Listed below are 8 crystals of space group C2/m with their Debye temperature, maximum zone-centre phonon frequency without LO shift and density. All values were computed with PET-OMAD-S using UPET.

\begin{tabular}{lrrr}
\hline
crystal & elastic Debye temperature (K) & max. phonon at Γ, no LO shift (cm⁻¹) & density (g/cm³) \\
\hline
Sb4Te3Se3 & 174.52 & 179.98 & 6.3 \\
Mg2PdPt & 271.38 & 356.91 & 9.1 \\
Ru3WO8 & 540.18 & 783.89 & 8.0 \\
Ti2W3 & 280.52 & 262.98 & 13.8 \\
Y6AlGaN8 & 520.10 & 598.77 & 6.0 \\
AlGaSbAs & 278.62 & 201.65 & 6.0 \\
AlCo2CuO4 & 579.42 & 618.95 & 5.8 \\
Al3Sn & 203.98 & 302.27 & 4.3 \\
\hline
\end{tabular}

No crystal in the table exceeds the Debye temperature of AlCo2CuO4, which is 579.42 K. None falls below that of Sb4Te3Se3, which is 174.52 K. Where the Debye temperature is higher, the maximum zone-centre phonon frequency without LO shift is mostly higher too. An exception is Ti2W3. With a higher Debye temperature than Mg2PdPt (280.52 K and 271.38 K), it has the lower maximum zone-centre phonon frequency without LO shift (262.98 cm⁻¹ and 356.91 cm⁻¹).